Runs with vdW-DF3-opt2 in Quantum ESPRESSO 7.5 give the Poisson's ratio and volume per atom of 8 crystals that contain oxygen shown below.

| crystal | structure | Poisson's ratio | volume per atom (Å³) |
|---|---|---|---|
| La3MgO | Pm-3m | 0.26 | 26.346 |
| Y3MgO | Pm-3m | 0.22 | 22.107 |
| Ca2AuBrO2 | R-3m | 0.34 | 19.613 |
| Zn3CdO4 | Pm-3m | 0.34 | 10.908 |
| ZnO | rock salt | 0.33 | 9.888 |
| ScAlO3 | R3c | 0.27 | 9.882 |
| ZnCuO2 | P4/mmm | 0.37 | 9.595 |
| CuO | rock salt | 0.41 | 9.297 |

The highest Poisson's ratio belongs to CuO (0.41), the lowest to Y3MgO (0.22). Across the table, volumes per atom and Poisson's ratios mostly move in opposite directions. Compare Ca2AuBrO2 with ScAlO3: the volume per atom of Ca2AuBrO2 is larger at 19.613 Å³ (against 9.882 Å³), but its Poisson's ratio of 0.34 is higher than the 0.27 of ScAlO3.